**Calculated volume per atom, minimum optical phonon frequency, maximum zone-centre phonon frequency without LO shift and density of crystals that contain boron**

The following table gives volume per atom, minimum optical phonon frequency, maximum zone-centre phonon frequency without LO shift and density for each of 8 crystals that contain boron, as calculated at the PET-OMat-S level in UPET.

\begin{tabular}{lrrrrr}
\hline
crystal & structure & volume per atom (Å³) & min. optical phonon at Γ (cm⁻¹) & max. phonon at Γ, no LO shift (cm⁻¹) & density (g/cm³) \\
\hline
NbSn2B & R3m & 19.424 & 52.5 & 436.4 & 7.29 \\
YB2 & P6/mmm & 12.090 & 338.4 & 608.8 & 5.06 \\
GaB2As3 & Imm2 & 16.791 & 104.5 & 620.2 & 5.21 \\
CoNi2B3 & Cmcm & 7.947 & 134.0 & 754.6 & 7.27 \\
VBC2 & P3m1 & 9.122 & -78.8 & 841.7 & 3.90 \\
AlIn2BN4 & Pm & 12.077 & -407.6 & 984.4 & 5.56 \\
NaAgB2C2 & P-3m1 & 9.874 & -66.1 & 1015.3 & 4.95 \\
In5B2N7 & R3m & 13.230 & -253.1 & 1169.2 & 6.22 \\
\hline
\end{tabular}

When the crystals are compared pairwise, the one with the higher maximum zone-centre phonon frequency without LO shift mostly has the lower minimum optical phonon frequency. Not every pair follows the rule. For CoNi2B3 the maximum zone-centre phonon frequency without LO shift is 754.6 cm⁻¹ and for NbSn2B it is 436.4 cm⁻¹, yet the minimum optical phonon frequency of CoNi2B3 (134.0 cm⁻¹) is higher than that of NbSn2B (52.5 cm⁻¹). Of all entries, AlIn2BN4 shows the lowest minimum optical phonon frequency, -407.6 cm⁻¹, and YB2 the highest, 338.4 cm⁻¹. When reading the phonon table, treat each negative frequency as an imaginary one. A structure with an imaginary frequency is not stable in this form.